## Crystals of four elements: density and mean nearest-neighbour distance

Calculations with PET-OMat-S in UPET supply the density and mean nearest-neighbour distance of 9 crystals of four elements, and these values make up the table below.

```
crystal,structure,density (g/cm³),mean nearest-neighbour distance (Å)
CaMgSO,R3m,2.91,2.438
Al3InP2N2,Pm,3.65,2.085
CsRbTl2Cl6,F-43m,3.87,2.946
ScGaInN3,C2/m,6.54,2.198
TiTa2NbSi8,C222,6.89,2.554
YMn6Ge2Sn4,P6/mmm,7.98,2.657
TiNbAl2Rh4,Pmm2,8.42,2.601
HfTiCrN3,I4mm,8.67,2.060
Mn2Ni4PdPt,Pmm2,10.66,2.549
```

For these crystals, knowing the mean nearest-neighbour distance tells us little about the density. The mean nearest-neighbour distance hardly distinguishes Al3InP2N2 (2.085 Å) from HfTiCrN3 (2.060 Å). The density, however, does: 3.65 g/cm³ for Al3InP2N2, 8.67 g/cm³ for HfTiCrN3.

Calculations such as these cannot tell us whether every crystal listed can actually be made, and some are known only on paper.